# Data set on crystals that contain zinc: maximum zone-centre phonon frequency without LO shift and elastic constant C33

Calculated values of maximum zone-centre phonon frequency without LO shift and elastic constant C33 are given for 14 crystals that contain zinc. All calculations were carried out in UPET at the PET-OMat-S level.

| crystal | structure | max. phonon at Γ, no LO shift (cm⁻¹) | C33 (GPa) |
|---|---|---|---|
| Zn5Te3Se2 | R3m | 218 | 89 |
| ZnSnAs2 | I-42d | 225 | 76 |
| CaZn3Cd2O6 | P3m1 | 559 | 167 |
| Mg2Zn5CdTe8 | R3m | 273 | 75 |
| Zn4Cd4SeS7 | P3m1 | 317 | 109 |
| ZnPdO2 | R-3m | 633 | 470 |
| ZnPbS2 | P3m1 | 293 | 47 |
| ZnInAsSe | R3m | 219 | 94 |
| Mg6Zn2PN | P4/mmm | 650 | 107 |
| ZnBe3Se2S2 | R3m | 593 | 173 |
| La2ZnPd | P4/mmm | 112 | 53 |
| Zn2AlAuTe4 | I-42m | 299 | 59 |
| YZnSi | P-62m | 295 | 123 |
| MgZn4Se5 | R3m | 312 | 99 |

A broad positive relation between maximum zone-centre phonon frequency without LO shift and elastic constant C33 is observed: a higher maximum zone-centre phonon frequency without LO shift mostly goes with a higher elastic constant C33. A counterexample is ZnPbS2, whose maximum zone-centre phonon frequency without LO shift (293 cm⁻¹) is higher than that of Zn5Te3Se2 (218 cm⁻¹) but whose elastic constant C33 (47 GPa) is lower than the value for Zn5Te3Se2 (89 GPa). A further exception is found for Zn2AlAuTe4 and ZnInAsSe: Zn2AlAuTe4 has the higher maximum zone-centre phonon frequency without LO shift (299 cm⁻¹ against 219 cm⁻¹), yet its elastic constant C33 is lower than that of ZnInAsSe (59 GPa against 94 GPa). Of the crystals listed, Mg6Zn2PN has the highest maximum zone-centre phonon frequency without LO shift, 650 cm⁻¹, and La2ZnPd has the lowest maximum zone-centre phonon frequency without LO shift, 112 cm⁻¹.